Here are 8 antimony vacancies with their maximum shift of a host atom and outward shift of the neighbours. None of these numbers were measured. They come from r2SCAN calculations run in VASP 6.6.1.

| crystal | crystal structure | defect | max. shift of a host atom (Å) | mean outward shift of neighbours (Å) |
|---|---|---|---|---|
| AlGa5Sb6 | P3m1 | Sb vacancy (site 5 of 6), cell of 35 atoms | 0.8 | -0.5 |
| Al3Ga2Sb4P | R3m | Sb vacancy (next to 1 Al and 3 Ga), cell of 29 atoms | 0.9 | -0.5 |
| Ga5InSb4As2 | P3m1 | Sb vacancy (site 4 of 4), cell of 35 atoms | 0.5 | -0.3 |
| Al2Ga2Sb3As | Pm | Sb vacancy (site 3 of 3), cell of 31 atoms | 0.9 | -0.3 |
| AlGa2Sb2As | P3m1 | Sb vacancy (next to 3 Al and 1 Ga), cell of 23 atoms | 0.7 | -0.2 |
| LiSb | P4/mmm | Sb vacancy, cell of 31 atoms | 0.1 | 0.0 |
| LaSb | rock salt | Sb vacancy, cell of 31 atoms | 0.1 | 0.1 |
| SnBiSbS4 | – | Sb vacancy, sheet, cell of 27 atoms | 0.4 | 0.2 |

- Crystals with a larger maximum shift of a host atom mostly have a smaller outward shift of the neighbours. The rule is not strict, though.
- The Sb vacancy in Al2Ga2Sb3As and the Sb vacancy in AlGa5Sb6 go against the trend. The maximum shift of a host atom is 0.9 Å for the Sb vacancy in Al2Ga2Sb3As and 0.8 Å for the Sb vacancy in AlGa5Sb6. But the outward shift of the neighbours is -0.3 Å for the Sb vacancy in Al2Ga2Sb3As and -0.5 Å for the Sb vacancy in AlGa5Sb6, so it is larger for the Sb vacancy in Al2Ga2Sb3As.
- Split the table in two. The 5 crystals that contain gallium average 0.8 Å in maximum shift of a host atom, the rest 0.2 Å.